# Band gap, density and mean nearest-neighbour distance computed for crystals that contain tin

This table contains calculated values of the band gap, density and mean nearest-neighbour distance for 11 crystals that contain tin. The calculations were made with r2SCAN+D3(BJ) in GPAW. The mean atomic mass is not a calculated result but follows from the formula.

| crystal | structure | band gap (eV) | density (g/cm³) | mean atomic mass (u) | mean nearest-neighbour distance (Å) |
|---|---|---|---|---|---|
| Al2CdSnO6 | P-3m1 | 0.000 | 5.481 | 38 | 1.9024 |
| ZnSnN2 | P-6m2 | 0.000 | 6.101 | 53 | 1.9730 |
| Zr3SnS8 | P-3m1 | 0.000 | 3.939 | 54 | 2.5670 |
| Ti2Sn2Se3S5 | Pm | 0.000 | 4.511 | 61 | 2.5021 |
| SnC | P6_3/mmc | 0.302 | 4.804 | 65 | 2.0526 |
| HfTiSn2Se3S5 | Pm | 0.000 | 5.115 | 72 | 2.5385 |
| CdSnS2 | R3m | 0.980 | 4.487 | 74 | 2.5342 |
| TaSn3Se8 | P2/m | 0.000 | 6.290 | 97 | 2.6476 |
| Sn2TeSe3 | P3m1 | 0.000 | 6.237 | 100 | 2.8315 |
| PtSnSe4 | P2/m | 0.483 | 7.397 | 105 | 2.5505 |
| SnTe2 | CdI2 type | 0.000 | 6.788 | 125 | 3.0137 |

SnTe2 has the largest mean nearest-neighbour distance of the table, 3.0137 Å, and Al2CdSnO6 the smallest, 1.9024 Å. The mean atomic mass mostly increases along with the mean nearest-neighbour distance. Zr3SnS8 does not follow this tendency. Compared with CdSnS2, it has the larger mean nearest-neighbour distance (2.5670 Å against 2.5342 Å), but the lower mean atomic mass (54 u against 74 u).